# Entropy at 298 K, Young's modulus, mean nearest-neighbour distance and Grüneisen parameter of crystals of three elements

The following table covers 7 crystals of three elements and gives their entropy at 298 K, Young's modulus, mean nearest-neighbour distance and Grüneisen parameter as calculated with PET-OMAD-S in UPET 0.3.1.

```json
[
  {"crystal": "MgGeN2", "structure": "I-42d", "entropy at 298 K (J/(K·mol of atoms))": 15.0, "Young's modulus (GPa)": 197, "mean nearest-neighbour distance (Å)": 1.93, "Grüneisen parameter at 300 K": 0.764},
  {"crystal": "GaInO3", "structure": "P6_3/mmc", "entropy at 298 K (J/(K·mol of atoms))": 19.5, "Young's modulus (GPa)": 199, "mean nearest-neighbour distance (Å)": 1.99, "Grüneisen parameter at 300 K": 1.184},
  {"crystal": "Sc3AlO", "structure": "Pm-3m", "entropy at 298 K (J/(K·mol of atoms))": 23.1, "Young's modulus (GPa)": 165, "mean nearest-neighbour distance (Å)": 2.35, "Grüneisen parameter at 300 K": 1.620},
  {"crystal": "Zn3CdO4", "structure": "Cm", "entropy at 298 K (J/(K·mol of atoms))": 24.9, "Young's modulus (GPa)": 83, "mean nearest-neighbour distance (Å)": 1.99, "Grüneisen parameter at 300 K": 0.396},
  {"crystal": "Al2GaAs3", "structure": "P3m1", "entropy at 298 K (J/(K·mol of atoms))": 30.2, "Young's modulus (GPa)": 93, "mean nearest-neighbour distance (Å)": 2.46, "Grüneisen parameter at 300 K": 0.528},
  {"crystal": "ScZrRu2", "structure": "P4/mmm", "entropy at 298 K (J/(K·mol of atoms))": 30.4, "Young's modulus (GPa)": 187, "mean nearest-neighbour distance (Å)": 2.77, "Grüneisen parameter at 300 K": 1.659},
  {"crystal": "NbRuSi", "structure": "half-Heusler", "entropy at 298 K (J/(K·mol of atoms))": 31.0, "Young's modulus (GPa)": 104, "mean nearest-neighbour distance (Å)": 2.53, "Grüneisen parameter at 300 K": 2.204}
]
```

At 2.77 Å, the mean nearest-neighbour distance of ScZrRu2 is the largest in the set. MgGeN2 has the smallest, 1.93 Å. The mean nearest-neighbour distance and the entropy at 298 K mostly increase together across the table. Compare Sc3AlO and Zn3CdO4. The mean nearest-neighbour distance of Sc3AlO is larger, 2.35 Å against 1.99 Å, yet its entropy at 298 K of 23.1 J/(K·mol of atoms) is lower than the 24.9 J/(K·mol of atoms) of Zn3CdO4.